Using SIESTA with LDA, the density and mean nearest-neighbour distance were calculated for 15 crystals of space group Pmc2_1. The table shows the results. Only the formula is needed for the mean atomic mass, so it does not depend on the calculations.

| crystal | mean atomic mass (u) | density (g/cm³) | mean nearest-neighbour distance (Å) |
|---|---|---|---|
| TiVO4 | 27.13 | 2.97 | 1.806 |
| LiTeH | 45.18 | 3.55 | 2.054 |
| Sn2TeS3 | 76.87 | 5.30 | 2.645 |
| InAlN2 | 42.45 | 5.65 | 1.944 |
| Sn2SeS | 87.11 | 5.86 | 2.690 |
| AlIn3N4 | 53.43 | 6.41 | 2.013 |
| GaInSbN | 80.08 | 6.43 | 2.190 |
| FeNiB2 | 34.04 | 7.51 | 1.943 |
| TaVGe4 | 87.07 | 9.28 | 2.567 |
| VIrSi2 | 74.83 | 9.54 | 2.334 |
| VWGe4 | 87.55 | 9.68 | 2.546 |
| W2TeSe3 | 122.03 | 9.68 | 2.566 |
| CoPtSi2 | 77.55 | 10.02 | 2.277 |
| GaNi2Bi | 99.02 | 10.59 | 2.431 |
| NiPtGe2 | 99.76 | 11.47 | 2.387 |

On the whole, the mean nearest-neighbour distance is larger where the mean atomic mass is higher. Against this tendency, NiPtGe2 has a higher mean atomic mass than Sn2TeS3 (99.76 u against 76.87 u) and still a smaller mean nearest-neighbour distance (2.387 Å against 2.645 Å). A second exception involves W2TeSe3 and Sn2SeS. W2TeSe3 has the higher mean atomic mass (122.03 u against 87.11 u), yet its mean nearest-neighbour distance of 2.566 Å is smaller than the 2.690 Å found for Sn2SeS. Sn2SeS has the largest mean nearest-neighbour distance in the table, 2.690 Å, and TiVO4 the smallest, 1.806 Å.

With LDA, volumes usually come out slightly smaller than measured, which makes the densities slightly too high.